## Calculated band gaps of crystals that contain aluminium

Listed here are 7 crystals that contain aluminium with their band gaps. The values come from calculations with RPBE, run in SIESTA 5.4.2. The crystal structures had been relaxed with PBEsol before these calculations. Being fixed by the formula, the mean atomic mass is listed for reference and was not calculated.

| crystal | structure | band gap (eV) | mean atomic mass (u) |
|---|---|---|---|
| LiAlO2 | P4_12_12 | 4.873 | 16.5 |
| Al4SiO8 | C2/m | 4.721 | 20.3 |
| AlGa5P6 | Pm | 1.707 | 46.8 |
| Sc3AlN4 | Pmmm | 0.316 | 27.2 |
| Nb3Al | Pm-3n | 0.000 | 76.4 |
| TiTaAlC | P6_3mc | 0.000 | 67.0 |
| Li2AlAuAs2 | R3m | 0.000 | 64.6 |

The band gap and the mean atomic mass mostly move in opposite directions in this table. Against the trend, AlGa5P6 combines a larger band gap than Sc3AlN4 (1.707 eV versus 0.316 eV) with a higher mean atomic mass (46.8 u versus 27.2 u).

With RPBE, calculated band gaps usually come out smaller than measured values.